## Computed Debye temperature, elastic constant C12 and lattice parameter c of crystals with the wurtzite structure

We calculated the Debye temperature, elastic constant C12 and lattice parameter c of 12 crystals with the wurtzite structure with PET-OMat-S+D3(BJ), using UPET, and the results are collected in the table.

```
crystal  elastic Debye temperature (K)  C12 (GPa)  c (Å)
HgTe                            132.27         35  7.589
AlN                             929.39        131  4.972
MgO                             565.28        102  5.039
InSb                            175.74         32  7.586
BN                             1898.87        158  4.202
InAs                            229.99         42  7.092
CdTe                            150.00         35  7.551
InP                             288.88         48  6.824
GaN                             638.66        107  5.205
ZnO                             407.13        111  5.266
InN                             383.27         97  5.752
ZnTe                            207.83         41  7.060
```

On the whole, crystals with a larger lattice parameter c have a lower Debye temperature, though there are exceptions. The tendency does not always hold. For InSb the lattice parameter c is 7.586 Å, for CdTe it is 7.551 Å. The Debye temperature of InSb is 175.74 K, which is higher than the 150.00 K of CdTe.